## Crystals that contain niobium and their Young's modulus and volume per atom

For 12 crystals that contain niobium, the table gives Young's modulus and volume per atom. The values come from PET-OMat-S calculations run in UPET. Some of these crystals exist only on paper, and calculations like these cannot show which ones can be made.

| crystal | structure | Young's modulus (GPa) | volume per atom (Å³) |
|---|---|---|---|
| TaNb3N4 | P-6m2 | 451 | 10.89 |
| Ti2Nb3N5 | I4/mmm | 314 | 10.53 |
| Ta3Nb4N7 | I4mm | 287 | 10.98 |
| Ta5Nb2WC6 | Pm | 281 | 12.36 |
| Ti4Nb4C5 | Cm | 248 | 12.96 |
| ScNbO4 | P2_1/c | 240 | 11.30 |
| TaNb5As6 | Amm2 | 236 | 17.80 |
| HfNbSi4 | Amm2 | 209 | 15.73 |
| Nb2NiWMo4 | P4/nmm | 202 | 15.86 |
| TaNbAl12W2 | Pmmm | 192 | 15.59 |
| NbVGa2Pb4O12 | I4/mmm | 192 | 12.64 |
| TaNbW2 | P4/mmm | 168 | 17.10 |

As a rule, the entries with a higher Young's modulus are those with a smaller volume per atom. TaNb5As6 and TaNbAl12W2 go against this: TaNb5As6 has the higher Young's modulus of the two (236 GPa against 192 GPa), yet its volume per atom is larger, 17.80 Å³ against 15.59 Å³.